Results for crystals of space group Cmmm: Fermi velocity and density of states near the Fermi level

The table below contains 7 crystals of space group Cmmm, together with their Fermi velocity and density of states near the Fermi level as calculated in VASP 6.6.1 with LAK. Before these calculations, the structures were relaxed with r2SCAN.

| crystal | mean Fermi velocity (×10⁵ m/s) | DOS within 0.2 eV of the Fermi level (states/eV per atom) |
|---|---|---|
| AlAg | 11.2 | 0.232 |
| InCu2Sn | 11.1 | 0.306 |
| Cu2SnSb | 10.7 | 0.377 |
| TiNbGe2 | 4.5 | 0.481 |
| AuPt3 | 4.2 | 1.091 |
| AuRh3 | 3.3 | 1.548 |
| AuPd3 | 2.8 | 1.362 |

The density of states near the Fermi level ranges from 0.232 states/eV per atom for AlAg to 1.548 states/eV per atom for AuRh3. As a general tendency, the Fermi velocity is lower where the density of states near the Fermi level is higher.

One exception concerns AuRh3 and AuPd3. The density of states near the Fermi level is higher for AuRh3 (1.548 states/eV per atom) than for AuPd3 (1.362 states/eV per atom), while the Fermi velocity of AuRh3, at 3.3 ×10⁵ m/s, is higher than that of AuPd3, at 2.8 ×10⁵ m/s. For the 3 crystals that contain gold, the density of states near the Fermi level averages 1.334 states/eV per atom. The other crystals average 0.349 states/eV per atom.